The following 12 crystals of two elements were calculated with PET-MAD-S 1.6. The program was UPET. The table shows their bulk modulus, elastic constant C44 and Poisson's ratio.

| crystal | bulk modulus (GPa) | C44 (GPa) | Poisson's ratio |
|---|---|---|---|
| BN (wurtzite) | 364.4 | 316.3 | 0.116 |
| GaN (rock salt) | 254.6 | 218.6 | 0.255 |
| TaRu3 (Cu3Au type) | 237.1 | 145.7 | 0.347 |
| NbAs (I4_1md) | 154.6 | 91.5 | 0.266 |
| GaRu (CsCl type) | 186.9 | 83.2 | 0.319 |
| Si7Sn (I-42m) | 79.3 | 59.7 | 0.247 |
| ZnCu (NiAs type) | 114.9 | 57.9 | 0.306 |
| PdP2 (Pa-3) | 145.5 | 56.7 | 0.287 |
| YB6 (Pm-3m) | 163.7 | 52.9 | 0.256 |
| OsPb (P2_13) | 131.7 | 31.6 | 0.363 |
| GeS2 (P3_121) | 31.5 | 21.4 | 0.313 |
| Au2Pb (cubic Laves) | 87.9 | 15.7 | 0.433 |

The elastic constant C44 and the bulk modulus tend to rise together. Where the elastic constant C44 is higher, the bulk modulus is mostly higher too. Not every pair follows this. Si7Sn has an elastic constant C44 of 59.7 GPa, and YB6 one of 52.9 GPa. The bulk modulus of Si7Sn is lower, however, at 79.3 GPa compared with 163.7 GPa. Among these crystals, the bulk modulus of BN is highest, namely 364.4 GPa. That of GeS2 is lowest, namely 31.5 GPa.